Using UPET with PET-MAD-S 1.6, we computed the formation energy and Poisson's ratio of 10 crystals that contain phosphorus, and the table reports the results.

| crystal | formation energy (eV/atom) | Poisson's ratio |
|---|---|---|
| ZnCu3SiSn3P8 (C2) | −0.1048 | 0.3384 |
| In4SbAs2P (P-42m) | −0.3136 | 0.3092 |
| In2AsP (R3m) | −0.3723 | 0.3086 |
| In5SbAs3P (Cm) | −0.3348 | 0.3021 |
| TaNb3P4 (C2) | −1.0838 | 0.2586 |
| Ga2InAsP2 (Imm2) | −0.4284 | 0.2573 |
| Al6SbAs2P3 (Pm) | −0.5781 | 0.2538 |
| Y3AlP4 (Pm-3m) | −1.3809 | 0.2435 |
| Ga4As3P (Amm2) | −0.4553 | 0.2357 |
| Li4Zn4SbP3 (P-43m) | −0.5771 | 0.1854 |

The formation energy ranges from −1.3809 eV/atom for Y3AlP4 to −0.1048 eV/atom for ZnCu3SiSn3P8. The formation energy and the Poisson's ratio broadly rise together: a higher formation energy usually goes with a higher Poisson's ratio.

Compared with TaNb3P4, Ga4As3P has a higher formation energy (−0.4553 eV/atom versus −1.0838 eV/atom) but a Poisson's ratio that is lower (0.2357 versus 0.2586), contrary to the general tendency. Li4Zn4SbP3 and Y3AlP4 also depart from the trend. Although Li4Zn4SbP3 has the higher formation energy of the two, −0.5771 eV/atom compared with −1.3809 eV/atom, its Poisson's ratio is lower, 0.1854 against 0.2435. Al6SbAs2P3 and Li4Zn4SbP3 have nearly the same formation energy, −0.5781 eV/atom and −0.5771 eV/atom, but clearly different Poisson's ratios, 0.2538 and 0.1854.